For 12 films with (010) faces that contain oxygen, the ionisation energy, band gap and mean nearest-neighbour distance were calculated with r2SCAN+D3(BJ)-ATM, using the unnamed code. The values are given in the table below.

```
crystal	crystal structure	film	ionisation energy (eV)	band gap (eV)	mean nearest-neighbour distance (Å)
SiGeO4(010)	P2_1/c	10.9 Å	8.81	3.8	1.76
NbGaO4(010)	P2/c	11.1 Å	7.72	3.2	1.89
HfSiO4(010)	Cmmm	6.5 Å	7.59	2.7	1.81
Sc2TaNbO8(010)	Cmmm	6.9 Å	7.34	3.5	1.96
LaTaO4(010)	P2/c	17.0 Å	7.04	4.4	1.99
NbVO5(010)	Cm	9.2 Å	7.01	2.1	1.73
In2O3(010)	Pbcn	11.0 Å	6.60	0.8	2.11
TaNbO5(010)	P2_1/m	9.6 Å	6.45	2.5	1.87
Mg3Cd2O5(010)	Immm	8.9 Å	5.21	2.2	2.15
ScIn2Cu3O6(010)	C2/m	9.8 Å	4.34	0.9	1.89
SrCa4O5(010)	C2/m	6.8 Å	3.66	2.6	2.25
Na2LiRh3O6(010)	C2/m	9.4 Å	3.63	0.2	2.05
```

A larger band gap tends to go with a higher ionisation energy in this table. An exception is found in SrCa4O5(010) and In2O3(010): SrCa4O5(010) has the larger band gap of the two (2.6 eV against 0.8 eV), yet its ionisation energy is lower than that of In2O3(010) (3.66 eV against 6.60 eV). Similarly, the tendency is not reproduced in the comparison of LaTaO4(010) with NbGaO4(010). Of the two, LaTaO4(010) has the larger band gap (4.4 eV, compared with 3.2 eV for NbGaO4(010)), while its ionisation energy (7.04 eV) is lower than that of NbGaO4(010) (7.72 eV).